## Density and minimum optical phonon frequency of crystals of three elements

For 11 crystals of three elements, the density and minimum optical phonon frequency given below were obtained from PW91 calculations carried out in SIESTA 5.4.2. No calculation is needed for the mean atomic mass, which follows from the composition given by the formula.

| crystal | density (g/cm³) | min. optical phonon at Γ (cm⁻¹) | mean atomic mass (u) |
|---|---|---|---|
| Ga2SbAs (P-4m2) | 5.112 | 62.90 | 84.03 |
| ScInO3 (P6_3/mmc) | 5.198 | 77.39 | 41.55 |
| Au4NF (P-43m) | 11.792 | 20.23 | 136.81 |
| MgSnN2 (P3m1) | 4.785 | 129.80 | 42.76 |
| YSc2N3 (P-3m1) | 4.859 | 146.39 | 36.81 |
| Ca2HN (P-3m1) | 2.406 | 179.32 | 23.79 |
| MgSiO3 (R-3) | 3.652 | 267.21 | 20.08 |
| BaZrO3 (cubic perovskite) | 6.046 | 98.83 | 55.31 |
| KMgAs (P4/nmm) | 2.774 | 92.36 | 46.11 |
| BaTiO3 (P4mm) | 5.824 | −134.99 | 46.64 |
| MgSiN2 (R3m) | 2.979 | 187.97 | 20.10 |

The highest minimum optical phonon frequency in the table belongs to MgSiO3 (267.21 cm⁻¹), the lowest minimum optical phonon frequency to BaTiO3 (−134.99 cm⁻¹). A higher minimum optical phonon frequency is, for most entries, accompanied by a lower mean atomic mass. The trend does not hold for Ga2SbAs and BaTiO3. Although the minimum optical phonon frequency of Ga2SbAs, 62.90 cm⁻¹, is higher than that of BaTiO3, −134.99 cm⁻¹, the mean atomic mass of Ga2SbAs (84.03 u) is higher than that of BaTiO3 (46.64 u). The 4 crystals that contain magnesium have a mean minimum optical phonon frequency of 169.34 cm⁻¹, compared with 64.30 cm⁻¹ for the others.

It is usual for PW91 to overestimate volumes slightly, which makes the densities slightly too low. Where the table gives a negative phonon frequency, the frequency is imaginary. The corresponding structure is therefore not stable in this form.